### Crystals that contain arsenic compared by formation energy, maximum zone-centre phonon frequency without LO shift and mean nearest-neighbour distance

The table lists the formation energy, maximum zone-centre phonon frequency without LO shift and mean nearest-neighbour distance of 13 crystals that contain arsenic, calculated with PET-OMat-S in UPET 0.3.1. The mean atomic mass needs no calculation beyond the formula itself.

```
crystal              formation energy (eV/atom)  max. phonon at Γ, no LO shift (cm⁻¹)  mean atomic mass (u)  mean nearest-neighbour distance (Å)
Na2CoNiAs2 (P-4m2)                       −0.349                                239.13                    52                                 2.59
CaAl4As4Se (R3m)                         −0.662                                383.72                    53                                 2.51
Li2Cd2AsN (R3m)                          −0.155                                401.75                    55                                 2.37
Zn2GeAsP (P4mm)                           0.102                                216.11                    62                                 2.54
Al3In3As5P (P3m1)                        −0.339                                415.15                    69                                 2.51
Mo2AsP (Pmc2_1)                          −0.391                                373.72                    74                                 2.49
GaIn6As2P5 (I4mm)                         0.002                                285.41                    76                                 2.64
Sr3As2 (R-3c)                            −1.087                                155.50                    83                                 3.09
Cd2AsCl (P3m1)                           −0.460                                202.04                    84                                 2.65
GaIn3As4 (R3m)                           −0.240                                234.37                    89                                 2.61
Al2In3Sb3As2 (Imm2)                      −0.171                                316.17                    91                                 2.69
AlIn7Sb5As3 (P3m1)                       −0.138                                319.16                   104                                 2.74
In2Au2SbAs2P (Pmm2)                       0.028                                326.59                   116                                 2.52
```

Of all the entries, Al3In3As5P has the highest maximum zone-centre phonon frequency without LO shift, at 415.15 cm⁻¹. The lowest is that of Sr3As2, at 155.50 cm⁻¹. On the whole, the mean nearest-neighbour distance is smaller where the maximum zone-centre phonon frequency without LO shift is higher. Compare AlIn7Sb5As3 with Zn2GeAsP: the maximum zone-centre phonon frequency without LO shift is 319.16 cm⁻¹ and 216.11 cm⁻¹ respectively, so AlIn7Sb5As3 has the higher maximum zone-centre phonon frequency without LO shift, yet its mean nearest-neighbour distance is larger (2.74 Å against 2.54 Å). Al2In3Sb3As2 and GaIn3As4 are a further exception. Al2In3Sb3As2 has the higher maximum zone-centre phonon frequency without LO shift (316.17 cm⁻¹ against 234.37 cm⁻¹), yet its mean nearest-neighbour distance of 2.69 Å is larger than that of GaIn3As4, which is 2.61 Å.